The table lists 8 point defects in crystals that contain tantalum with their defect formation energy, maximum shift of a host atom and outward shift of the neighbours. I calculated all values with PET-OMat-S in UPET.

<table>
<tr><th>crystal</th><th>crystal structure</th><th>defect</th><th>defect formation energy (eV)</th><th>max. shift of a host atom (Å)</th><th>mean outward shift of neighbours (Å)</th></tr>
<tr><td>HfTa4C5</td><td>Immm</td><td>Ta vacancy (site 2 of 2), cell of 29 atoms</td><td>4.347</td><td>0.075</td><td>0.053</td></tr>
<tr><td>TaNbCo6</td><td>P-6m2</td><td>Co vacancy (site 1 of 2), cell of 23 atoms</td><td>1.859</td><td>0.077</td><td>-0.011</td></tr>
<tr><td>YScTa2O8</td><td>P2</td><td>Y-on-Ta antisite (site 2 of 2), cell of 24 atoms</td><td>4.173</td><td>0.281</td><td>0.201</td></tr>
<tr><td>Ta2CoNiSi2</td><td>R3m</td><td>Ni-on-Si antisite (next to 3 Co and 1 Ni), cell of 24 atoms</td><td>1.227</td><td>0.108</td><td>0.093</td></tr>
<tr><td>TaAgS3</td><td>Cmcm</td><td>Ag-on-Ta antisite, cell of 30 atoms</td><td>4.485</td><td>0.376</td><td>0.173</td></tr>
<tr><td>TaNbC2</td><td>R-3m</td><td>Ta-on-Nb antisite, cell of 32 atoms</td><td>-0.251</td><td>0.023</td><td>-0.022</td></tr>
<tr><td>MgTaNbO6</td><td>P4_2nm</td><td>Ta vacancy, cell of 35 atoms</td><td>17.037</td><td>0.713</td><td>0.227</td></tr>
<tr><td>TaSiC2</td><td>P6_3mc</td><td>Ta vacancy, cell of 31 atoms</td><td>3.223</td><td>0.209</td><td>0.114</td></tr>
</table>

For defect formation energy, the range runs from -0.251 eV for the Ta-on-Nb antisite in TaNbC2 up to 17.037 eV for the Ta vacancy in MgTaNbO6. As a rule, the outward shift of the neighbours is larger where the defect formation energy is higher, with some exceptions. The Ta vacancy in HfTa4C5 and the Ta vacancy in TaSiC2 do not fit the tendency. With 4.347 eV against 3.223 eV, the Ta vacancy in HfTa4C5 has the higher defect formation energy, while its outward shift of the neighbours of 0.053 Å is smaller than the 0.114 Å of the Ta vacancy in TaSiC2.

The defects are neutral, and their energies are for atoms exchanged with the pure elements.